Table of minimum direct gaps: crystals of space group Cm

Calculated values of minimum direct gaps follow for 9 crystals of space group Cm. Method: PBEsol. Program: VASP. Geometries come from an earlier relaxation with PBE. The column of mean atomic mass needs no calculation, only the formula.

```
crystal      mean atomic mass (u)  minimum direct gap (eV)
Zn2Al3GaO8                     29                      2.1
GaAlP2                         40                      1.5
HfCdO3                         68                      2.1
Ti4SN4O                        30                      2.0
Al2GaIn2As5                    73                      0.3
Mg2ZnCdSe4                     68                      1.4
GaAlAs2                        62                      0.8
GaAlSb2                        85                      0.2
GaAlN2                         31                      2.7
```

GaAlN2 has the largest minimum direct gap in the table, at 2.7 eV, and GaAlSb2 the smallest, at 0.2 eV. Crystals with a higher mean atomic mass mostly have a smaller minimum direct gap. HfCdO3 goes against this. Its mean atomic mass is higher than that of GaAlP2 (68 u against 40 u), yet its minimum direct gap is larger (2.1 eV against 1.5 eV).